### Point defects in crystals that contain gallium: calculated maximum shift of a host atom and defect formation energy

Calculations with r2SCAN in VASP were carried out for 14 point defects in crystals that contain gallium, and the resulting maximum shift of a host atom and defect formation energy are collected below.

```
crystal,crystal structure,defect,max. shift of a host atom (Å),defect formation energy (eV)
CaGaGeH,P3m1,"H vacancy, cell of 35 atoms",0.1,0.532
GaP,rock salt,"P-on-Ga antisite, cell of 32 atoms",0.1,0.505
Ga2InAs3,Pm,"As-on-Ga antisite (site 1 of 4), cell of 24 atoms",0.2,2.099
Ga2In3Sb2As3,R3m,"Sb vacancy (next to 4 In), cell of 29 atoms",0.6,1.643
AlGa2As3,Cmc2_1,"Ga-on-Al antisite, cell of 24 atoms",0.0,0.362
GaAs,R-3m,"As interstitial, cell of 29 atoms",1.3,3.005
Al2GaAs3,P3m1,"As vacancy (next to 4 Al), cell of 23 atoms",0.4,4.380
Ga6SbAs5,Cm,"As vacancy (site 1 of 5), cell of 23 atoms",0.5,3.134
GaIn2Te3,P-3m1,"Te-on-In antisite, cell of 24 atoms",0.1,1.269
AlGa2InP4,Amm2,"In-on-Al antisite, cell of 32 atoms",0.1,0.767
GaIn2AsP2,P3m1,"P vacancy (next to 3 Ga and 1 In), cell of 23 atoms",0.8,2.860
GaInN2,R3m,"N vacancy (next to 3 Ga and 1 In), cell of 27 atoms",0.3,2.858
Ga5Sb3As2,R3m,"As-on-Sb antisite (site 1 of 3), cell of 30 atoms",0.1,-0.473
AlGa4InP6,P3m1,"Al-on-P antisite (site 2 of 6), cell of 36 atoms",0.2,2.923
```

A higher defect formation energy mostly goes with a larger maximum shift of a host atom. An exception is seen for the Al-on-P antisite in AlGa4InP6 and the Sb vacancy in Ga2In3Sb2As3: the Al-on-P antisite in AlGa4InP6 has the higher defect formation energy of the two (2.923 eV against 1.643 eV), yet its maximum shift of a host atom is smaller (0.2 Å against 0.6 Å). For the As vacancy in Al2GaAs3, a defect formation energy of 4.380 eV is obtained, the highest in the table. The lowest, -0.473 eV, is obtained for the As-on-Sb antisite in Ga5Sb3As2. The energies listed are for neutral defects, with the pure elements as the source and sink of atoms.